**Table of change in volume per atom and distance to the site's neighbours for point defects in crystals that contain antimony**

Calculations with PBE in GPAW gave the change in volume per atom and distance to the site's neighbours of 17 point defects in crystals that contain antimony shown in the table.

```
crystal      crystal structure                                         defect  change in volume (%)  mean distance to neighbours (Å)
Cu3SbS4                  I-42m                                       8.33% Zn                  1.21                            2.374
Al4SbAs3                  Amm2                                       16.7% Ge                 -0.97                            2.472
AlGa3Sb4                 P-43m                                       12.5% Ge                 -2.59                            2.512
GaInSb2                   P3m1                                       5.56% Si                 -1.56                            2.539
Al3Ga3SbAs5               P3m1                                       16.7% Ge                  0.85                            2.563
AlGaSbAs                  Pmm2  25% Ti, −3% biaxial strain in the (001) plane                  1.16                            2.590
Ga2SbAs                    R3m                                         25% Sn                 -0.10                            2.623
AlGa2Sb3                  P3m1                                         25% Zn                 -0.91                            2.659
AlGa2SbAs2                P3m1                     Mg-doped, cell of 24 atoms                  0.62                            2.691
Al2SbAs                     Cm                                       16.7% Ge                  1.41                            2.694
Ga3InSb4                  Amm2                                       6.25% Sn                 -0.01                            2.707
Cs3Sb2Br9                P-3m1                                         25% Mg                 -2.82                            2.833
AlInSbAs                   R3m                     Pb-doped, cell of 28 atoms                  1.53                            2.863
Bi7Sb                      R3m                                       14.3% Ge                 -7.16                            2.891
NbSb2                     C2/m                                          25% W                 -1.29                            2.916
In4SbAs3                 P-43m                     Te-doped, cell of 32 atoms                  0.83                            2.917
In3SbAs2                    Pm                     Te-doped, cell of 24 atoms                  1.39                            2.941
```

The largest value of distance to the site's neighbours belongs to Te-doped In3SbAs2 (2.941 Å), the smallest to Cu3SbS4 with 8.33% Zn (2.374 Å). Change in volume per atom and distance to the site's neighbours show no clear relation in this table. The 8 crystals that contain gallium have a mean distance to the site's neighbours of 2.611 Å. For the others, the mean is 2.767 Å.